The maximum shift of a host atom, outward shift of the neighbours and defect formation energy shown here were calculated for 6 point defects in crystals that contain bromine with CP2K at the PBEsol level.

```
crystal     crystal structure                                      defect  max. shift of a host atom (Å)  mean outward shift of neighbours (Å)  defect formation energy (eV)
CsRbGe2Br6                 Pm  Ge vacancy (site 2 of 2), cell of 29 atoms                           1.75                                -0.232                         1.974
K2AuBr4                P4/mmm                Br vacancy, cell of 27 atoms                           0.34                                -0.033                         1.357
LiAlBr4                  Cmmm                Li vacancy, cell of 47 atoms                           0.15                                -0.069                         3.410
RbKIBr                 P4/mmm                 I vacancy, cell of 31 atoms                           0.10                                -0.057                         3.659
Bi2BrClO2                   –         Br vacancy, sheet, cell of 23 atoms                           0.06                                -0.003                         2.926
CsBr                rock salt                Br vacancy, cell of 31 atoms                           0.04                                 0.044                         4.190
```

Outward shift of the neighbours and maximum shift of a host atom mostly change in opposite directions, with larger outward shifts of the neighbours going along with smaller maximum shifts of a host atom. Compare the Br vacancy in K2AuBr4 and the Li vacancy in LiAlBr4. With -0.033 Å, the outward shift of the neighbours of the Br vacancy in K2AuBr4 is larger than the -0.069 Å of the Li vacancy in LiAlBr4, yet its maximum shift of a host atom, 0.34 Å, is larger than 0.15 Å.

The defects are neutral, and their energies are for atoms exchanged with the pure elements.